We calculated transverse speed of sound and elastic constant C33 for 6 crystals of four elements. The method was PET-OMat-S. The program was UPET. The results are listed below.

\begin{tabular}{lrrr}
\hline
crystal & structure & transverse speed of sound (km/s) & C33 (GPa) \\
\hline
Cd2HgTe2Se & I-4m2 & 1.526 & 46 \\
Al2In4Sb3N3 & P3m1 & 1.443 & 102 \\
BaSrHf2O6 & P4/mmm & 3.556 & 322 \\
MgZn2HgS4 & P3m1 & 2.277 & 111 \\
GeSn4Te4S & R3m & 1.408 & 30 \\
Mg2AlCuSe4 & I-42m & 2.390 & 75 \\
\hline
\end{tabular}

A higher transverse speed of sound tends to go with a higher elastic constant C33. Cd2HgTe2Se and Al2In4Sb3N3 are one exception to this. The transverse speed of sound of Cd2HgTe2Se is higher (1.526 km/s against 1.443 km/s). Its elastic constant C33 is lower (46 GPa against 102 GPa). The transverse speed of sound ranges from 1.408 km/s for GeSn4Te4S to 3.556 km/s for BaSrHf2O6.